Work function and density of states near the Fermi level for a set of films that contain vanadium

We calculated the work function and density of states near the Fermi level of 16 films that contain vanadium. The method was PBE, and the program was SIESTA. The results fill the table below. A separate method, PBEsol, was used earlier to relax the crystal structures.

\begin{tabular}{lrrrr}
\hline
crystal & crystal structure & film & work function (eV) & DOS within 0.2 eV of the Fermi level (states/eV per atom) \\
\hline
V2CoRhGe2(100) & Pmn2\_1 & 7.4 Å & 4.41 & 0.97 \\
VO2(001) & P4\_2/mnm & 4.2 Å & 4.60 & 0.33 \\
TaVRu2(110) & P4/mmm & 4.1 Å & 4.18 & 1.22 \\
NbVN2(100) & Imm2 & 4.3 Å & 3.48 & 0.82 \\
VGaGe2(11-20) & P3m1 & 8.2 Å & 4.29 & 0.45 \\
VAlO3(0001) & R-3 & 18.2 Å & 3.10 & 0.62 \\
HfTi2V2N5(001) & Immm & 22.4 Å & 2.77 & 0.62 \\
NbVS4(010) & Cmmm & 8.3 Å & 5.40 & 0.68 \\
NbVCN(11-20) & P3m1 & 5.8 Å & 3.58 & 0.76 \\
Nb3VN4(11-20) & P-6m2 & 5.8 Å & 3.45 & 0.71 \\
VPt2(010) & Immm & 7.6 Å & 4.43 & 1.11 \\
VMoN2(10-10) & P-3m1 & 7.2 Å & 4.18 & 0.63 \\
VAl(11-20) & WC type & 6.8 Å & 3.71 & 1.06 \\
VCo2NiSi2(010) & P2\_1/m & 7.1 Å & 4.54 & 0.81 \\
VIr3(111) & Cu3Au type & 4.4 Å & 4.88 & 1.22 \\
V2AlC(11-20) & P6\_3/mmc & 7.2 Å & 3.46 & 0.72 \\
\hline
\end{tabular}

Does the work function follow the density of states near the Fermi level here? Not in any clear way. VAlO3(0001) and VMoN2(10-10) have nearly the same density of states near the Fermi level, 0.62 states/eV per atom and 0.63 states/eV per atom. Their work function differs clearly, though: 3.10 eV against 4.18 eV.